### Computed surface energy and band gap for a set of films with (11-20) faces

We begin with a table of 18 films with (11-20) faces and their surface energy and band gap. The values come from calculations with PBEsol, carried out in VASP 6.6.1.

| crystal | crystal structure | film | surface energy (J/m²) | band gap (eV) |
|---|---|---|---|---|
| FePdSi4(11-20) | R-3m | 5.6 Å | 1.588 | 0.00 |
| HfWC(11-20) | P3m1 | 6.2 Å | 3.281 | 0.00 |
| CuAg(11-20) | P3m1 | 4.1 Å | 1.336 | 0.00 |
| MnFeNiPt(11-20) | R3m | 6.7 Å | 2.252 | 0.00 |
| Ta2BP(11-20) | R-3m | 8.3 Å | 2.747 | 0.00 |
| NaBiSe2(11-20) | R3m | 4.9 Å | 0.222 | 1.44 |
| MgZnSe2(11-20) | R3m | 12.2 Å | 0.431 | 2.08 |
| Sn2SbBr(11-20) | P-6m2 | 4.3 Å | 0.314 | 0.29 |
| AgHF2(11-20) | R-3m | 9.2 Å | 0.194 | 1.71 |
| KGdO2(11-20) | R-3m | 5.2 Å | 1.216 | 1.45 |
| NbMoAs2(11-20) | P-6m2 | 7.9 Å | 1.408 | 0.00 |
| CuAgI2(11-20) | P3m1 | 8.6 Å | 0.085 | 1.56 |
| TaCo2Cu(11-20) | P3m1 | 8.0 Å | 1.771 | 0.00 |
| HfNbCN(11-20) | P-6m2 | 3.7 Å | 1.944 | 0.00 |
| PtPb(11-20) | NiAs type | 4.3 Å | 0.661 | 0.00 |
| AlNi(11-20) | P3m1 | 5.4 Å | 1.777 | 0.00 |
| MgGeN2(11-20) | R3m | 6.4 Å | 1.264 | 1.00 |
| CaScTlN2(11-20) | R3m | 5.1 Å | 1.438 | 1.17 |

Crystals with a higher surface energy tend to have a smaller band gap. CaScTlN2(11-20) and PtPb(11-20) are one example that goes against this tendency. CaScTlN2(11-20) has the higher surface energy (1.438 J/m² against 0.661 J/m²), but its band gap is larger: 1.17 eV against 0.00 eV. On average, the surface energy is 0.538 J/m² for the 3 crystals that contain silver and 1.488 J/m² for the rest. The surface energy ranges from 0.085 J/m² for CuAgI2(11-20) to 3.281 J/m² for HfWC(11-20).